# Bulk modulus, Poisson's ratio and minimum direct gap of crystals that contain iodine: calculated values

Below are 10 crystals that contain iodine. Their bulk modulus, Poisson's ratio and minimum direct gap were computed at the PBE level with VASP.

| crystal | bulk modulus (GPa) | Poisson's ratio | minimum direct gap (eV) |
|---|---|---|---|
| Cs2IBr (P4/mmm) | 11 | 0.2793 | 3.73 |
| Cs3IBr2 (P-6m2) | 9 | 0.3076 | 3.71 |
| KSrI3 (P4/mbm) | 14 | 0.3312 | 3.46 |
| LiPbIO (C2/m) | 17 | 0.2962 | 2.52 |
| Mg2PI (P3m1) | 44 | 0.3152 | 2.10 |
| Cd4P6ICl (C2) | 43 | 0.2641 | 1.54 |
| Mg4PI5 (P-62m) | 22 | 0.3401 | 1.35 |
| Ca3PI3 (Pm-3m) | 31 | 0.2398 | 1.34 |
| CsCdIBr2 (P4/mmm) | 22 | 0.2978 | 0.59 |
| NaLaPI (P4/mmm) | 41 | 0.2574 | 0.33 |

Compare any two crystals in the table. In most cases, the one with the larger minimum direct gap has the lower bulk modulus. An example against the trend is Mg2PI compared with CsCdIBr2. With 2.10 eV against 0.59 eV, Mg2PI has the larger minimum direct gap. Its bulk modulus, however, is higher: 44 GPa against 22 GPa. We find the same kind of exception for Cd4P6ICl and Ca3PI3. Here Cd4P6ICl has the larger minimum direct gap, 1.54 eV compared with 1.34 eV. Its bulk modulus should then follow the tendency. Instead, the bulk modulus of Cd4P6ICl is higher, at 43 GPa compared with 31 GPa for Ca3PI3. The minimum direct gap ranges from 0.33 eV for NaLaPI to 3.73 eV for Cs2IBr. So Cs2IBr has the largest value, and NaLaPI has the smallest.

The calculations describe the crystals, but not whether they can be made. Some of these crystals have never existed outside of calculations.